Calculated density and mean nearest-neighbour distance for crystals of space group R-3c

Entries: 7 crystals of space group R-3c. Columns: density and mean nearest-neighbour distance, as calculated with PBEsol in Quantum ESPRESSO. The mean atomic mass follows directly from the formula and is not a calculated value.

| crystal | mean atomic mass (u) | density (g/cm³) | mean nearest-neighbour distance (Å) |
|---|---|---|---|
| LaAlSe3 | 80.56 | 5.7 | 2.6094 |
| LaAlS3 | 52.41 | 4.4 | 2.4717 |
| Rh2O3 | 50.76 | 8.1 | 2.0250 |
| LaAlO3 | 42.78 | 6.6 | 2.0182 |
| YGaO3 | 41.33 | 6.3 | 2.0131 |
| Fe2O3 | 31.94 | 6.3 | 1.8686 |
| CrBO3 | 22.16 | 4.3 | 1.5028 |

Sorting by mean nearest-neighbour distance gives exactly the same order as sorting by mean atomic mass, without exception. Of all entries, LaAlSe3 has the largest mean nearest-neighbour distance at 2.6094 Å, while CrBO3 has the smallest at 1.5028 Å.